Point defects in crystals that contain gallium: maximum shift of a host atom and maximum gap near the Fermi level

Let's start with the table. It has 10 point defects in crystals that contain gallium, and the maximum shift of a host atom and maximum gap near the Fermi level for each come from calculations with PBE+D3(BJ) in GPAW.

<table>
<tr><th>crystal</th><th>crystal structure</th><th>defect</th><th>max. shift of a host atom (Å)</th><th>max. gap near the Fermi level (eV)</th></tr>
<tr><td>GaSe</td><td>P-6m2</td><td>F interstitial, cell of 33 atoms</td><td>0.0</td><td>0.734</td></tr>
<tr><td>Ga4TeSe3</td><td>P3m1</td><td>Se-on-Te antisite, cell of 32 atoms</td><td>0.1</td><td>0.484</td></tr>
<tr><td>Ga4TeSe2S</td><td>P3m1</td><td>Te-on-Se antisite (site 1 of 2), cell of 32 atoms</td><td>0.1</td><td>0.460</td></tr>
<tr><td>Ga6TeSe5</td><td>Cm</td><td>Te-on-Se antisite (site 5 of 5), cell of 36 atoms</td><td>0.1</td><td>0.680</td></tr>
<tr><td>GaInSe2</td><td>P-6m2</td><td>F interstitial, cell of 33 atoms</td><td>0.1</td><td>0.396</td></tr>
<tr><td>Ga4Se3S</td><td>P3m1</td><td>Ga interstitial, cell of 33 atoms</td><td>0.2</td><td>0.867</td></tr>
<tr><td>Ga2SeS</td><td>P3m1</td><td>Se vacancy (site 1 of 2), cell of 31 atoms</td><td>0.2</td><td>0.382</td></tr>
<tr><td>GaTe</td><td>C2/m</td><td>Ga-on-Te antisite (site 2 of 3), cell of 36 atoms</td><td>0.3</td><td>0.317</td></tr>
<tr><td>GaIn3Se4</td><td>P3m1</td><td>Cu interstitial, cell of 33 atoms</td><td>0.3</td><td>0.258</td></tr>
<tr><td>GaIn5Se5S</td><td>P3m1</td><td>Se interstitial, cell of 37 atoms</td><td>1.0</td><td>0.382</td></tr>
</table>

If you sort by maximum gap near the Fermi level, the maximum shift of a host atom mostly goes down, so a larger maximum gap near the Fermi level tends to come with a smaller maximum shift of a host atom. Against the trend, the Ga interstitial in Ga4Se3S has a larger maximum gap near the Fermi level than the Se-on-Te antisite in Ga4TeSe3, 0.867 eV against 0.484 eV, and a maximum shift of a host atom that is larger, 0.2 Å against 0.1 Å. Among these crystals, the Ga interstitial in Ga4Se3S has the largest maximum gap near the Fermi level, 0.867 eV, while the Cu interstitial in GaIn3Se4 has the smallest, 0.258 eV. Averaged over the 3 crystals that contain indium, the maximum gap near the Fermi level is 0.345 eV, while the others come to 0.561 eV.